We calculated the effective hole mass and mean nearest-neighbour distance of 14 crystals of space group Pm using PBEsol as implemented in VASP. The table below collects the values.

```
crystal         hole mass (mₑ)  mean nearest-neighbour distance (Å)
YSc4AlIn2N8              0.452                                 2.21
Al2Ga4As3P3              0.171                                 2.38
Be7HgTe8                 0.302                                 2.45
Al2Ga4SbP5               0.265                                 2.38
Al7Ga2InSb6As4           0.141                                 2.56
BaZr2PbO6                0.695                                 2.16
HfMoO5                   1.954                                 1.88
Cd6Te3Se2S               0.127                                 2.65
Mg3Zn3TeSe3S2            0.416                                 2.43
Hf2SiGeO8                1.745                                 1.90
ScAl3N4                  2.995                                 1.91
Al2Ga2InP5               0.267                                 2.37
Al10Sb5As2P3             0.260                                 2.48
Sr2SeSO6                 2.721                                 1.82
```

Among these crystals, Cd6Te3Se2S had the largest mean nearest-neighbour distance, at 2.65 Å, and Sr2SeSO6 the smallest, at 1.82 Å. Broadly, the crystals with the larger mean nearest-neighbour distances were those with the smaller effective hole masses.

Not every pair followed this tendency. Be7HgTe8 had the larger mean nearest-neighbour distance (2.45 Å against 2.38 Å for Al2Ga4As3P3), yet its effective hole mass was larger: 0.302 mₑ against 0.171 mₑ. Hf2SiGeO8 and ScAl3N4 matched closely in mean nearest-neighbour distance, with 1.90 Å and 1.91 Å, while their effective hole masses of 1.745 mₑ and 2.995 mₑ were clearly apart.